Calculated mean nearest-neighbour distance and density for crystals of space group P-6m2

Below are 13 crystals of space group P-6m2. Their mean nearest-neighbour distance and density come from calculations with rev-vdW-DF2, run in Quantum ESPRESSO. The mean atomic mass follows from the formula alone. No calculation of the crystal is needed for it.

```
crystal   mean nearest-neighbour distance (Å)  density (g/cm³)  mean atomic mass (u)
ReMoTe4                                 2.726              8.5                132.09
MoAsI                                   2.682              7.6                 99.26
W2Te3Se                                 2.674              9.4                138.24
WMoP2I2                                 2.627              8.1                 99.26
NbWTe2S2                                2.618              7.5                 99.34
WMoTe2S2                                2.588              7.7                 99.85
WSeS                                    2.481              8.5                 98.29
W3MoS8                                  2.415              7.0                 75.33
ReW2MoS8                                2.412              7.0                 75.53
WMoBr2N2                                2.358              8.7                 77.94
AlBPN                                   2.083              2.2                 20.69
B4SbN3                                  1.731              3.4                 25.88
FeBN2                                   1.619              3.7                 23.67
```

Most crystals with a higher mean atomic mass also have a larger mean nearest-neighbour distance. This is a tendency, not a strict rule. Not every pair fits. Compare WMoTe2S2 (mean atomic mass 99.85 u, mean nearest-neighbour distance 2.588 Å) with MoAsI (mean atomic mass 99.26 u, mean nearest-neighbour distance 2.682 Å). The mean atomic mass is higher for WMoTe2S2, and yet the mean nearest-neighbour distance is smaller. ReMoTe4 has the largest mean nearest-neighbour distance in the table, 2.726 Å. At the other end, FeBN2 has the smallest mean nearest-neighbour distance, 1.619 Å.